## Calculated lattice parameter a, Debye temperature, entropy at 298 K and elastic constant C44 of crystals of space group P3m1 that contain tin

The table lists the lattice parameter a, Debye temperature, entropy at 298 K and elastic constant C44 of 6 crystals of space group P3m1 that contain tin, calculated with PBEsol in VASP.

```
crystal,a (Å),elastic Debye temperature (K),entropy at 298 K (J/(K·mol of atoms)),C44 (GPa)
BaGaSnH,4.5322,271.38,33,35
SrGaSnH,4.4244,296.38,32,33
CaGaSnH,4.3316,318.17,30,30
Si2Sn,4.1040,366.36,28,38
Si3Sn,4.0138,389.37,26,36
Si5Sn,3.9663,444.70,24,44
```

BaGaSnH has the highest entropy at 298 K in the table, 33 J/(K·mol of atoms), and Si5Sn the lowest, 24 J/(K·mol of atoms). The sequence by entropy at 298 K is the sequence by Debye temperature turned around.